**Crystals of space group C2 that contain tin: formation energy, mean nearest-neighbour distance and band gap**

Take 9 crystals of space group C2 that contain tin. Their formation energy, mean nearest-neighbour distance and band gap, as listed below, were obtained from r2SCAN calculations in VASP. The mean atomic mass is given by the composition. The calculations do not produce it.

```
crystal       formation energy (eV/atom)  mean nearest-neighbour distance (Å)  band gap (eV)  mean atomic mass (u)
Cu3Au2Sn                            0.01                                 2.65           0.00                117.21
AuPdSn4Bi4                         -0.01                                 2.87           0.00                161.41
AgAuSn3                             0.04                                 2.83           0.00                132.19
Cu4SiSn3P8                         -0.07                                 2.31           0.00                 55.39
Si11Sn                              0.05                                 2.37           0.70                 35.64
TiGeSn2Se4S4                       -0.57                                 2.32           1.34                 66.84
Sn2TeS3                            -0.34                                 2.47           1.84                 76.87
GeSnO4                             -1.59                                 1.79           3.17                 42.56
Si2SnCO8                           -2.08                                 1.55           3.75                 26.24
```

Put the formation energy next to the band gap. Where the formation energy is higher, the band gap is mostly smaller. Si11Sn and AuPdSn4Bi4 break the pattern. The formation energy of Si11Sn is higher: 0.05 eV/atom against -0.01 eV/atom. But its band gap is larger: 0.70 eV against 0.00 eV. Look at the 3 crystals that contain gold. On average their band gap is 0.00 eV. For the rest it is 1.80 eV.